**Elastic constant C44 and minimum optical phonon frequency in crystals of four elements, calculated values**

Below are 15 crystals of four elements. For each, the table gives elastic constant C44 and minimum optical phonon frequency as calculated with PBEsol in the unnamed code.

```
crystal      structure  C44 (GPa)  min. optical phonon at Γ (cm⁻¹)
Ba4Zr3SnO12     P4/mmm       87.0                            58.87
TiNbRuMo         F-43m       78.8                           201.31
Zr2TiNbN4       P4/mmm      132.8                           156.77
TiAlCuRh         F-43m       94.2                           116.67
ZrHf2TiN4       I4/mmm      131.0                           127.68
Ti4AlSiN2        P-6m2      147.2                           114.22
GaIn2Sb2P        I-4m2       34.2                            42.78
LiAl2AgSe4         I-4       24.8                            44.19
Al6Sb3As2P        P3m1       29.1                            35.37
HfTi2CN2         P-3m1      205.2                           133.05
Th2SbIO2          P4mm       66.7                            78.69
Al3AsPN           P3m1       38.1                            69.07
AlGa5SbP5         P3m1       35.2                            35.82
Al6Co3PtRu2     P4/mmm      124.4                            65.26
AlGa3In2N6        P31m       73.7                           116.82
```

There is a tendency here. Crystals with a higher elastic constant C44 usually have a higher minimum optical phonon frequency. An example that breaks the trend is Ti4AlSiN2, whose elastic constant C44 of 147.2 GPa is higher than the 78.8 GPa of TiNbRuMo, but whose minimum optical phonon frequency of 114.22 cm⁻¹ is lower than the 201.31 cm⁻¹ of TiNbRuMo. Al6Co3PtRu2 and AlGa3In2N6 also break the trend. Al6Co3PtRu2 has the higher elastic constant C44 (124.4 GPa against 73.7 GPa), but its minimum optical phonon frequency of 65.26 cm⁻¹ is lower than the 116.82 cm⁻¹ of AlGa3In2N6. The 6 crystals that contain titanium have a mean minimum optical phonon frequency of 141.62 cm⁻¹. The others have a mean minimum optical phonon frequency of 60.76 cm⁻¹.